The table below lists the density of states near the Fermi level and Fermi velocity of 10 crystals that contain arsenic, calculated with LDA in CP2K 2026.2. The geometries come from an earlier relaxation with PBEsol. Unlike the other columns, the mean atomic mass is derived from the formula rather than from the calculations.

| crystal | structure | mean atomic mass (u) | DOS within 0.2 eV of the Fermi level (states/eV per atom) | mean Fermi velocity (×10⁵ m/s) |
|---|---|---|---|---|
| CrFeAs2 | P-3m1 | 64.4 | 1.566 | 1.7 |
| CrFeAsP | P3m1 | 53.4 | 1.331 | 1.9 |
| CrNiAs2 | P-3m1 | 65.1 | 0.817 | 2.4 |
| MnCrAsP | P3m1 | 53.2 | 0.770 | 3.0 |
| CrCoAsP | P3m1 | 54.2 | 0.747 | 2.7 |
| Ni2SbAs | P-6m2 | 78.5 | 0.533 | 5.7 |
| AlInSbAs | R3m | 84.6 | 0.450 | 8.0 |
| AgAsPI | Pmm2 | 85.2 | 0.371 | 7.0 |
| CaMnAsBr | Pmm2 | 62.5 | 0.198 | 2.8 |
| In2AsN | R3m | 79.6 | 0.191 | 3.8 |

As a rule, though with some exceptions, the density of states near the Fermi level is lower for crystals whose Fermi velocity is higher. Against this tendency, the density of states near the Fermi level of Ni2SbAs is higher than that of CaMnAsBr, 0.533 states/eV per atom as opposed to 0.198 states/eV per atom, even though Ni2SbAs has the higher Fermi velocity of the two (5.7 ×10⁵ m/s as opposed to 2.8 ×10⁵ m/s). The highest Fermi velocity belongs to AlInSbAs (8.0 ×10⁵ m/s), the lowest to CrFeAs2 (1.7 ×10⁵ m/s). It remains open, from calculations like these, whether each crystal can be made. Some of them exist only on paper.